For 12 films that contain titanium, the following table gives the electron affinity, surface energy and minimum direct gap as calculated with LDA in Quantum ESPRESSO.

| crystal | crystal structure | film | electron affinity (eV) | surface energy (J/m²) | minimum direct gap (eV) |
|---|---|---|---|---|---|
| TiZnMoO6(010) | Cm | 3.7 Å | 4.8 | 0.68 | 2.883 |
| TiO2(110) | C2/m | 10.6 Å | 4.8 | 0.86 | 2.863 |
| Ti3O5(001) | Cmcm | 4.9 Å | 4.3 | 1.24 | 0.785 |
| Sr2HfTiO6(100) | I4/m | 5.5 Å | 2.1 | 1.25 | 3.642 |
| HfTiO4(100) | P-42_1m | 4.7 Å | 4.4 | 1.27 | 3.731 |
| Sr2ZrTiO6(100) | I4/m | 11.1 Å | 3.4 | 1.29 | 3.079 |
| Hf3TiO8(001) | Immm | 10.0 Å | 5.6 | 1.30 | 1.709 |
| SrTiO3(100) | I4/mcm | 8.2 Å | 4.0 | 1.37 | 2.524 |
| ZrTiO4(010) | Pc | 14.8 Å | 4.8 | 1.39 | 2.784 |
| Sc2TiSiO7(010) | Cm | 8.6 Å | 2.8 | 1.46 | 3.921 |
| TiSiO4(010) | Cmmm | 9.4 Å | 7.1 | 1.51 | 0.571 |
| MgTi2O5(001) | Cmcm | 4.9 Å | 3.5 | 1.63 | 3.046 |

A larger electron affinity mostly goes with a smaller minimum direct gap in this table, although the trend is not strict. TiZnMoO6(010) goes against this: its electron affinity is larger than that of Ti3O5(001) (4.8 eV against 4.3 eV), yet its minimum direct gap is larger (2.883 eV against 0.785 eV). Looking down the minimum direct gap column, the largest value belongs to Sc2TiSiO7(010) (3.921 eV) and the smallest to TiSiO4(010) (0.571 eV).